This table summarizes outward shift of the neighbours and defect formation energy of 7 point defects in crystals that contain iodine, as computed at the PET-MAD-S 1.6 level with UPET 0.3.1.

\begin{tabular}{lrrrr}
\hline
crystal & crystal structure & defect & mean outward shift of neighbours (Å) & defect formation energy (eV) \\
\hline
MgCuPI & Pmm2 & Cu-on-P antisite, cell of 32 atoms & 0.103 & 1.571 \\
ScCu2IN2 & P-6m2 & N vacancy, cell of 23 atoms & 0.370 & -0.650 \\
Ca2MgCdI2N2 & Cmm2 & Mg-on-Ca antisite, cell of 32 atoms & -0.164 & 0.855 \\
Au2S3I & R-3m & I vacancy, cell of 23 atoms & -0.020 & -0.033 \\
La2Al2I & P6\_3/mmc & I vacancy, cell of 39 atoms & 0.001 & 4.109 \\
SrI2 & fluorite & Sr vacancy, cell of 23 atoms & 0.100 & 6.988 \\
CuI & zinc blende & I vacancy, cell of 31 atoms & 2.385 & 2.002 \\
\hline
\end{tabular}

In this set, outward shift of the neighbours and defect formation energy appear unrelated. With 6.988 eV, the defect formation energy of the Sr vacancy in SrI2 is the highest in the set. At the other end, the N vacancy in ScCu2IN2 has −0.650 eV. Here the defects carry no charge, and their energies assume atoms are exchanged with the pure elements.